Calculated volume per atom and density of crystals of space group Cmmm

This page collects calculated volume per atom and density for 14 crystals of space group Cmmm. The calculations used PBE as implemented in VASP 6.6.1. Unlike the other columns, the mean atomic mass needs no calculation and follows from the formula.

| crystal | mean atomic mass (u) | volume per atom (Å³) | density (g/cm³) |
|---|---|---|---|
| Y | 89 | 32.9 | 4.5 |
| Be3Te2Se | 60 | 18.5 | 5.4 |
| LiC4 | 11 | 9.6 | 1.9 |
| Si4Sn | 46 | 20.7 | 3.7 |
| HfTi3O8 | 38 | 9.8 | 6.4 |
| NaW | 103 | 18.4 | 9.3 |
| CdCoCl4 | 52 | 23.3 | 3.7 |
| Ta5F2 | 135 | 15.2 | 14.7 |
| ScS | 39 | 18.9 | 3.4 |
| MnH4 | 12 | 8.8 | 2.2 |
| MgZr2N4 | 38 | 13.0 | 4.8 |
| LiW | 95 | 15.8 | 10.0 |
| BiTe4 | 144 | 34.9 | 6.9 |
| Mg2ZnO3 | 27 | 15.8 | 2.8 |

The highest density in the table belongs to Ta5F2 (14.7 g/cm³), the lowest to LiC4 (1.9 g/cm³). The mean atomic mass and the density tend to rise together: where the mean atomic mass is higher, the density is usually higher. CdCoCl4 goes against this tendency. Its mean atomic mass is higher than that of HfTi3O8 (52 u against 38 u), yet its density is lower (3.7 g/cm³ against 6.4 g/cm³). Volume per atom explains why CdCoCl4 is less dense than HfTi3O8. It is 23.3 Å³ for CdCoCl4 and 9.8 Å³ for HfTi3O8, a large enough gap to offset the heavier atoms of CdCoCl4.

Calculated volumes with PBE are usually a little larger than measured ones, leading to slightly low densities.